We report the product of resistivity and mean free path, Fermi velocity and Drude plasma energy of 7 crystals of two elements, calculated at the r2SCAN+rVV10 level with the unnamed plane-wave code. Unlike the other columns, the mean atomic mass is determined by the formula and not by calculation.

```
crystal  structure  resistivity × mean free path (×10⁻¹⁶ Ω m²)  mean atomic mass (u)  mean Fermi velocity (×10⁵ m/s)  Drude plasma energy (eV)
InAg3       I4/mmm                                       8.952                   110                          13.501                       8.8
AlPd     CsCl type                                       8.032                    67                          10.485                       8.3
AuSn2         R-3m                                      11.187                   145                          10.554                       7.4
LiPd     CsCl type                                       9.995                    57                           8.139                       7.2
CuW         P4/mmm                                       7.617                   124                           5.209                       6.8
CoSi2     fluorite                                       9.313                    38                           7.879                       6.6
InNi3       I4/mmm                                       9.325                    73                           1.881                       4.4
```

On the whole, the data show a positive tendency, with a higher Drude plasma energy mostly found alongside a higher Fermi velocity. One exception is AuSn2 relative to AlPd. The Fermi velocity is 10.554 ×10⁵ m/s for AuSn2 and 10.485 ×10⁵ m/s for AlPd, but the Drude plasma energy of AuSn2, 7.4 eV, is lower than the 8.3 eV of AlPd. Across the table, the Fermi velocity spans from 1.881 ×10⁵ m/s in InNi3 up to 13.501 ×10⁵ m/s in InAg3.